## Crystals of space group P4/mmm that contain tin and their calculated band gap and lattice parameter a

The following table gives the calculated band gap and lattice parameter a for each of 6 crystals of space group P4/mmm that contain tin. All values were obtained with SCAN+rVV10 in VASP 6.6.1.

```json
[
  {"crystal": "AgPd2Sn", "band gap (eV)": 0.000, "a (Å)": 3.984},
  {"crystal": "CdSnSe2", "band gap (eV)": 0.000, "a (Å)": 4.116},
  {"crystal": "AuPd2Sn", "band gap (eV)": 0.000, "a (Å)": 4.012},
  {"crystal": "BaCaSn2O6", "band gap (eV)": 2.051, "a (Å)": 5.755},
  {"crystal": "SrCaSn2O6", "band gap (eV)": 2.354, "a (Å)": 5.706},
  {"crystal": "CaSn2PbO6", "band gap (eV)": 2.425, "a (Å)": 5.715}
]
```

A general tendency may be observed here: the larger the band gap, the larger, as a rule, the lattice parameter a. One exception is SrCaSn2O6. Its band gap of 2.354 eV exceeds the 2.051 eV of BaCaSn2O6, while its lattice parameter a, at 5.706 Å, is smaller than that of BaCaSn2O6, at 5.755 Å.